Sheets that contain selenium: calculated minimum direct gap and energy above the bulk

The table below lists the minimum direct gap and energy above the bulk of 17 sheets that contain selenium, which I calculated with rev-vdW-DF2 in VASP 6.6.1.

```
crystal,form,minimum direct gap (eV),energy above the bulk (J/m²)
GeSn2Se3S3,2 layers,0.38,0.31
ZrSe2,4 layers,1.02,0.36
Bi2Te2Se,3 layers,0.26,0.40
W2Te3Se,single layer,1.20,0.37
ZrSn2Se3S3,single layer,0.73,0.28
ZrSeS,3 layers,1.15,0.34
NbRhTe2Se2,single layer,0.44,0.36
WMoSeS3,single layer,1.75,0.37
SnSe2,2 layers,0.85,0.30
In3Se2S,single layer,1.65,0.26
HgSnSe2,single layer,0.36,0.33
W3Se2S4,single layer,1.81,0.37
GaTlTeSe,single layer,1.20,0.32
SnBi2Te2Se2,single layer,0.43,0.47
Pd2TeSe3,2 layers,0.83,0.56
PtSeS,4 layers,0.74,0.46
PbBi2Se4,single layer,1.17,0.32
```

Of all entries, W3Se2S4 shows the largest minimum direct gap (1.81 eV), while Bi2Te2Se shows the smallest minimum direct gap (0.26 eV). Within this table, the energy above the bulk does not follow the minimum direct gap in either direction.